For this exercise we take 8 point defects in crystals that contain carbon and tabulate their change in volume per atom, gap between filled and empty levels, distance to the site's neighbours and substitution energy, values that were calculated with r2SCAN+D3(BJ) using the unnamed code.

\begin{tabular}{lrrrrrr}
\hline
crystal & crystal structure & defect & change in volume (\%) & gap between filled and empty levels (eV) & mean distance to neighbours (Å) & substitution energy (eV) \\
\hline
HfSiC2 & P3m1 & P-doped, cell of 36 atoms & 2.95 & 0.000 & 2.408 & -0.75 \\
CaZnC2O6 & R-3 & B-doped, cell of 40 atoms & 0.32 & 0.159 & 1.359 & -0.68 \\
CuCSN & R3m & Se-doped, cell of 32 atoms & 1.78 & 2.282 & 1.810 & 0.69 \\
Y2CS & R-3m & Si-doped, cell of 28 atoms & 3.25 & 0.000 & 2.727 & 0.84 \\
AgBC4N4 & P-43m & P-doped, cell of 40 atoms & -2.47 & 3.826 & 1.537 & 1.53 \\
CsAgC2 & P4\_2/mmc & As-doped, cell of 32 atoms & -0.22 & 0.318 & 1.734 & 1.57 \\
Si2SnC3 & Cm & P-doped, cell of 24 atoms & -0.69 & 0.000 & 1.864 & 2.09 \\
SiC & zinc blende & Li-doped, cell of 54 atoms & 0.86 & 0.064 & 2.077 & 5.52 \\
\hline
\end{tabular}

The 3 crystals that contain silicon have a mean gap between filled and empty levels of 0.021 eV, while the others average 1.317 eV. If we order the crystals by distance to the site's neighbours, the gap between filled and empty levels mostly decreases along the list, so a larger distance to the site's neighbours tends to come with a smaller gap between filled and empty levels. A case that runs against it is Se-doped CuCSN, whose distance to the site's neighbours of 1.810 Å exceeds the 1.359 Å of B-doped CaZnC2O6, while its gap between filled and empty levels of 2.282 eV is larger than the value for B-doped CaZnC2O6, 0.159 eV.